# Maximum gap near the Fermi level, maximum shift of a host atom and outward shift of the neighbours in point defects in crystals that contain indium from calculations

For 13 point defects in crystals that contain indium, the maximum gap near the Fermi level, maximum shift of a host atom and outward shift of the neighbours were calculated with PBEsol. The calculations were done in VASP. The table shows the results.

\begin{tabular}{lrrrrr}
\hline
crystal & crystal structure & defect & max. gap near the Fermi level (eV) & max. shift of a host atom (Å) & mean outward shift of neighbours (Å) \\
\hline
Al2Ga3InP6 & P-4m2 & P-on-Al antisite, cell of 24 atoms & 0.33 & 0.04 & 0.0 \\
MgAlInO4 & R3m & O vacancy (next to 3 Al), cell of 27 atoms & 1.11 & 0.07 & 0.0 \\
InCuO2 & R-3m & Cu vacancy, cell of 27 atoms & 0.82 & 0.10 & 0.0 \\
InAlSb2 & P-4m2 & In-on-Al antisite, +1\% biaxial strain in the (001) plane, cell of 32 atoms & 0.43 & 0.12 & 0.1 \\
ScAlInN3 & P3m1 & Al-on-In antisite, cell of 24 atoms & 1.53 & 0.12 & -0.1 \\
Al3In2As5 & R3m & As-on-Al antisite (site 3 of 3), cell of 30 atoms & 0.27 & 0.16 & 0.1 \\
AlGa4In2P7 & Imm2 & Ga vacancy (site 1 of 4), cell of 27 atoms & 1.09 & 0.16 & -0.1 \\
InCuSn2P4 & I-4 & In vacancy, cell of 31 atoms & 0.24 & 0.30 & -0.3 \\
ScAlGa3InN6 & R3 & N vacancy (next to 3 Ga and 1 In), cell of 23 atoms & 1.90 & 0.32 & -0.1 \\
GaInN2 & R3m & N vacancy (next to 3 Ga and 1 In), cell of 27 atoms & 1.41 & 0.33 & 0.1 \\
InBiBr6 & – & Bi vacancy, sheet, cell of 31 atoms & 1.88 & 0.42 & -0.3 \\
Al2Ga2InAs5 & R3m & As vacancy (next to 1 Al and 3 In), cell of 29 atoms & 0.34 & 0.60 & -0.4 \\
LiInSe2 & I-42d & Se-on-Li antisite, cell of 32 atoms & 0.22 & 0.90 & 0.1 \\
\hline
\end{tabular}

I could not find a clear trend between the maximum shift of a host atom and the outward shift of the neighbours in this table. The maximum shift of a host atom ranges from 0.04 Å for the P-on-Al antisite in Al2Ga3InP6 to 0.90 Å for the Se-on-Li antisite in LiInSe2.